The table lists the entropy at 298 K, shear modulus and lattice parameter a of 8 crystals of space group Im-3m that contain silver. All values were calculated with PET-OMAD-S in UPET 0.3.1.

| crystal | entropy at 298 K (J/(K·mol of atoms)) | shear modulus (GPa) | a (Å) |
|---|---|---|---|
| Sc4AgRh3 | 34.23 | 40 | 6.454 |
| Sc4Cu3Ag | 37.86 | 38 | 6.516 |
| Sc4Ag3Rh | 39.13 | 38 | 6.650 |
| Mg4AgAu3 | 39.41 | 31 | 6.518 |
| YSc3Ag4 | 41.99 | 30 | 6.869 |
| Mg4Ag3Au | 37.97 | 29 | 6.544 |
| Mg3CdAg4 | 39.57 | 25 | 6.574 |
| Mg4TlAg3 | 40.57 | 21 | 6.711 |

The largest lattice parameter a belongs to YSc3Ag4 (6.869 Å), the smallest lattice parameter a to Sc4AgRh3 (6.454 Å). As a rule, a higher entropy at 298 K comes with a larger lattice parameter a here, with some exceptions. Mg4AgAu3 and Sc4Ag3Rh run the other way. The entropy at 298 K of Mg4AgAu3, at 39.41 J/(K·mol of atoms), is higher than the 39.13 J/(K·mol of atoms) of Sc4Ag3Rh, yet the lattice parameter a of Mg4AgAu3 is smaller, at 6.518 Å against 6.650 Å.